### Crystals of space group I-43d: density, volume per atom, formation energy and band gap

Calculations with SCAN in VASP gave the density, volume per atom, formation energy and band gap shown here. The table contains 6 crystals of space group I-43d.

| crystal | density (g/cm³) | volume per atom (Å³) | formation energy (eV/atom) | band gap (eV) |
|---|---|---|---|---|
| Si3N4 | 3.501 | 9.51 | −1.2458 | 4.7 |
| Hf3N4 | 9.326 | 15.05 | −1.7603 | 2.2 |
| Zr3As4 | 7.077 | 19.22 | −1.0488 | 0.0 |
| Ge3N4 | 5.777 | 11.25 | −0.1208 | 2.2 |
| Sn3N4 | 6.566 | 14.89 | 0.2515 | 0.5 |
| Zr3P4 | 5.409 | 17.44 | −1.2204 | 0.0 |

Crystals with a larger volume per atom mostly have a smaller band gap. This is a tendency, and exceptions occur. Hf3N4 and Sn3N4 form an exception. The volume per atom of Hf3N4 is 15.05 Å³, against 14.89 Å³ for Sn3N4. The band gap of Hf3N4 is 2.2 eV, which is larger than the 0.5 eV of Sn3N4. Consider the series Si3N4 9.51 Å³, Ge3N4 11.25 Å³, Sn3N4 14.89 Å³. One element moves down its group, and the volume per atom rises at every step. The largest volume per atom in the table belongs to Zr3As4, at 19.22 Å³. The smallest belongs to Si3N4, at 9.51 Å³.